Below are work function and density of states near the Fermi level for 15 films that contain phosphorus. The values come from PBEsol calculations run in Quantum ESPRESSO 7.5.

| crystal | crystal structure | film | work function (eV) | DOS within 0.2 eV of the Fermi level (states/eV per atom) |
|---|---|---|---|---|
| ZrCu2P2(0001) | P-3m1 | 18.2 Å | 4.63 | 0.2 |
| HfCu2P2(0001) | P-3m1 | 12.1 Å | 4.56 | 0.2 |
| CaGeBP(100) | – | 8 Å, Ge at the surface | 3.73 | 0.3 |
| Sr2SnSbP2(100) | – | 9 Å, Sb at the surface | 3.69 | 0.5 |
| InP(001) | rock salt | 13.7 Å | 4.64 | 0.5 |
| WP(100) | Pnma | 5.7 Å | 5.09 | 0.5 |
| CrPdSbP(10-10) | – | 7 Å, P at the surface | 4.92 | 0.6 |
| BaZrPI(11-20) | R3m | 6.1 Å | 2.47 | 0.7 |
| Ta3As2P(010) | Imm2 | 5.1 Å | 4.74 | 0.7 |
| W3P2N(11-20) | – | 10 Å, N at the surface | 4.30 | 0.8 |
| RuP(100) | – | 8 Å, P at the surface | 5.01 | 0.8 |
| Co2W2BP(010) | Pmn2_1 | 11.7 Å | 5.04 | 0.8 |
| Ru2AsP(100) | Pmn2_1 | 4.8 Å | 4.72 | 1.0 |
| Zr4AuP(101) | P4/mcc | 8.3 Å | 3.63 | 1.1 |
| CoReP(010) | Pnma | 3.8 Å | 4.50 | 1.2 |

5.09 eV for WP(100) is the largest work function listed. The smallest is 2.47 eV, for BaZrPI(11-20). Sorting by density of states near the Fermi level does not bring out any clear order in work function.